## Table of crystals that contain hafnium with band gaps

Below are 13 crystals that contain hafnium. The columns give their band gaps. These values come from PBE calculations in FLEUR. Unlike the other values, the mean atomic mass is not computed. It comes from the formula alone.

| crystal | structure | band gap (eV) | mean atomic mass (u) |
|---|---|---|---|
| ZrHfO4 | Pmmn | 4.2 | 55.6 |
| ZrHf3O8 | C2/m | 3.7 | 62.9 |
| SrZrHfSnO6 | R3m | 3.3 | 57.2 |
| Sr2HfTiO6 | P4/mmm | 1.8 | 49.8 |
| Hf3TiO8 | Cmmm | 1.6 | 59.3 |
| HfTiO4 | R-3m | 1.5 | 48.4 |
| HfTiS4 | Pc | 0.6 | 59.1 |
| ZrHfSe4 | P-4m2 | 0.3 | 97.6 |
| HfCdSb2 | P3m1 | 0.2 | 133.6 |
| ZrHfNb2N4 | Pmm2 | 0.0 | 63.9 |
| HfGeN2 | P4/mmm | 0.0 | 69.8 |
| ZrHfZn2 | P4mm | 0.0 | 100.1 |
| HfTiSi2 | P2_1/m | 0.0 | 70.6 |

Consider the 6 crystals that contain oxygen. On average their band gap is 2.7 eV. The other crystals average 0.2 eV. The mean atomic mass mostly falls as the band gap grows. A few crystals may break this pattern. Compare ZrHf3O8 with HfTiO4. The band gap is larger for ZrHf3O8, at 3.7 eV against 1.5 eV. The mean atomic mass of ZrHf3O8, 62.9 u, is nevertheless higher than that of HfTiO4, 48.4 u.